**Computed Young's modulus, maximum zone-centre phonon frequency without LO shift and mean nearest-neighbour distance of crystals of space group Pm**

In the following table you will find 16 crystals of space group Pm together with their Young's modulus, maximum zone-centre phonon frequency without LO shift and mean nearest-neighbour distance. All of these numbers were calculated with PET-MAD-S 1.6 in UPET.

```
crystal      Young's modulus (GPa)  max. phonon at Γ, no LO shift (cm⁻¹)  mean nearest-neighbour distance (Å)
ZrSi5Ge4C2                  119.03                                 874.6                                 2.14
MgPt3N3F3                    95.02                                 837.1                                 1.91
NbV2CN2                     380.32                                 712.4                                 1.96
Si5Ge7                      114.06                                 484.6                                 2.39
HfTa3Si4                    278.99                                 467.1                                 2.49
Ti3MoSi4                    247.30                                 464.5                                 2.45
Zr3Nb5Si8                   259.52                                 458.0                                 2.52
SiSnPb                       56.58                                 415.0                                 2.62
AlIn5As4P2                   74.31                                 359.9                                 2.55
TaVSe5                       37.35                                 358.3                                 2.41
Ga2Tl2SeS3                   45.90                                 338.5                                 2.48
GaIn3SbP3                    75.81                                 322.6                                 2.51
In2AsP                       69.89                                 313.3                                 2.58
Cd4TeSe2S                    37.11                                 249.8                                 2.62
Cu2AgAu3Sn2                  44.91                                 199.4                                 2.68
In2CuAg5                     73.55                                 166.8                                 2.86
```

Crystals with a higher Young's modulus mostly have a higher maximum zone-centre phonon frequency without LO shift as well. Compare In2CuAg5 with TaVSe5. Although In2CuAg5 has the higher Young's modulus, 73.55 GPa against 37.35 GPa, its maximum zone-centre phonon frequency without LO shift of 166.8 cm⁻¹ is lower than that of TaVSe5, 358.3 cm⁻¹.